Here we turn to 10 crystals of three elements. Their minimum optical phonon frequency, effective hole mass and formation energy, as listed in the table, come from calculations with PBEsol performed in Quantum ESPRESSO 7.5. Strictly speaking, the mean atomic mass is not an outcome of the calculations but a consequence of the composition given by the formula.

| crystal | structure | mean atomic mass (u) | min. optical phonon at Γ (cm⁻¹) | hole mass (mₑ) | formation energy (eV/atom) |
|---|---|---|---|---|---|
| NbRhGe | half-Heusler | 89.48 | 203.23 | 0.4 | −0.5905 |
| MgNi2O3 | P-3m1 | 31.61 | 162.77 | 1.4 | −1.2836 |
| AlIn4N5 | C2/m | 55.63 | 111.83 | 0.5 | −0.0832 |
| TiZnN2 | P3m1 | 35.32 | 74.99 | 0.4 | −0.9511 |
| Al2GaAs3 | P3m1 | 58.08 | 58.41 | 0.2 | −0.3921 |
| Al4Sb3As | P-4m2 | 68.52 | 56.04 | 0.2 | −0.1760 |
| NaSrP | P4/nmm | 47.19 | 54.29 | 0.2 | −0.6308 |
| NaAgCl2 | P4/mmm | 50.44 | 49.63 | 0.7 | −1.1373 |
| MgHgS2 | P3m1 | 72.25 | 44.31 | 0.3 | −0.7921 |
| NaTaS3 | R3c | 60.02 | 39.05 | 0.8 | −0.9637 |

Of the crystals listed, NbRhGe has the highest minimum optical phonon frequency, at 203.23 cm⁻¹, and NaTaS3 the lowest, at 39.05 cm⁻¹. In this set, knowing the minimum optical phonon frequency of a crystal says little about its formation energy. A mean minimum optical phonon frequency of 47.66 cm⁻¹ holds for the 3 crystals that contain sodium, and one of 101.65 cm⁻¹ for all other entries.